Table of formation energy, Fermi velocity and density of states near the Fermi level, calculated with PBE in CP2K 2026.2, covering 11 crystals that contain nickel. Mean atomic masses were taken from the formulae and are not outputs of the runs.

```
crystal      structure  formation energy (eV/atom)  mean Fermi velocity (×10⁵ m/s)  mean atomic mass (u)  DOS within 0.2 eV of the Fermi level (states/eV per atom)
Al2NiRu        Heusler                     −0.6693                             4.4                    53                                                        0.4
NiPdSi    half-Heusler                     −0.1416                             6.6                    64                                                        0.6
TaNi3           I4/mmm                     −0.3642                             4.2                    89                                                        0.4
NiSb         rock salt                      0.0996                             8.5                    90                                                        0.7
AlNiWMo          F-43m                     −0.0023                             3.1                    91                                                        0.8
TaAlNiRu          P4mm                     −0.4526                             3.0                    92                                                        0.9
NbNiWMo          F-43m                      0.1216                             2.6                   108                                                        1.2
LuAlNiRe         F-43m                     −0.0242                             3.9                   112                                                        0.8
NiIrRu2           P3m1                      0.0173                             3.8                   113                                                        1.1
HfNi              Cmcm                     −0.5243                             3.3                   119                                                        0.7
Hf2NiRu        Heusler                     −0.6136                             3.9                   129                                                        0.8
```

Range of Fermi velocity: from 2.6 ×10⁵ m/s for NbNiWMo up to 8.5 ×10⁵ m/s for NiSb. There is a general tendency here for a higher density of states near the Fermi level to go with a lower Fermi velocity. NiSb goes against this: its density of states near the Fermi level is higher than that of TaNi3 (0.7 states/eV per atom against 0.4 states/eV per atom), yet its Fermi velocity of 8.5 ×10⁵ m/s is higher than the 4.2 ×10⁵ m/s of TaNi3.